The table below lists elastic constant C13, bulk modulus, elastic constant C33 and mean nearest-neighbour distance for 20 crystals that contain lithium, all calculated at the PET-OMAD-S level with UPET.

<table>
<tr><th>crystal</th><th>C13 (GPa)</th><th>bulk modulus (GPa)</th><th>C33 (GPa)</th><th>mean nearest-neighbour distance (Å)</th></tr>
<tr><td>LiAlPI (R3m)</td><td>4.6</td><td>20.3</td><td>37.18</td><td>2.4093</td></tr>
<tr><td>Li5Hg (P-6m2)</td><td>10.0</td><td>18.3</td><td>33.99</td><td>2.9432</td></tr>
<tr><td>CsLiS (P4/nmm)</td><td>14.3</td><td>21.7</td><td>26.34</td><td>2.8252</td></tr>
<tr><td>LiBr (wurtzite)</td><td>17.0</td><td>20.3</td><td>26.65</td><td>2.5137</td></tr>
<tr><td>LiAlC (P6_3/mmc)</td><td>25.4</td><td>74.0</td><td>41.95</td><td>2.1823</td></tr>
<tr><td>Li2PbAsN (P4/mmm)</td><td>25.9</td><td>60.4</td><td>127.27</td><td>2.2928</td></tr>
<tr><td>LiAlTe2 (I-42d)</td><td>26.5</td><td>28.9</td><td>38.67</td><td>2.6506</td></tr>
<tr><td>LiBi6Se8 (R-3)</td><td>27.9</td><td>36.7</td><td>69.46</td><td>2.8487</td></tr>
<tr><td>Li2Mg3As2S (P4/mmm)</td><td>29.0</td><td>54.2</td><td>98.45</td><td>2.6012</td></tr>
<tr><td>Li2CuS2 (P-4m2)</td><td>29.7</td><td>40.2</td><td>56.63</td><td>2.3392</td></tr>
<tr><td>LiAs (P4/mmm)</td><td>30.4</td><td>59.1</td><td>87.02</td><td>2.7962</td></tr>
<tr><td>Li2AlGaSe4 (I-4)</td><td>32.8</td><td>37.7</td><td>52.42</td><td>2.4308</td></tr>
<tr><td>Li4Au2GePb (R3m)</td><td>33.7</td><td>59.8</td><td>108.20</td><td>2.6430</td></tr>
<tr><td>LiLaAg2 (P4/mmm)</td><td>33.7</td><td>43.0</td><td>60.14</td><td>3.1056</td></tr>
<tr><td>LiF (wurtzite)</td><td>41.1</td><td>54.1</td><td>66.48</td><td>1.8642</td></tr>
<tr><td>Li2CdAg (F-43m)</td><td>46.0</td><td>47.6</td><td>50.87</td><td>2.8019</td></tr>
<tr><td>Li2TaSbO6 (P4/m)</td><td>52.0</td><td>154.3</td><td>453.94</td><td>2.0476</td></tr>
<tr><td>Li2TiWO6 (R3)</td><td>69.2</td><td>117.1</td><td>240.05</td><td>1.8766</td></tr>
<tr><td>Li2TaPO6 (P4/m)</td><td>73.4</td><td>188.4</td><td>456.13</td><td>1.8732</td></tr>
<tr><td>LiMgPt6 (P4/mmm)</td><td>139.5</td><td>179.1</td><td>259.61</td><td>2.7121</td></tr>
</table>

Where the bulk modulus is higher, the elastic constant C33 is usually higher too. For LiAlC and LiBi6Se8, things go the other way: LiAlC leads in bulk modulus with 74.0 GPa against 36.7 GPa, but its elastic constant C33 is lower, at 41.95 GPa compared with 69.46 GPa.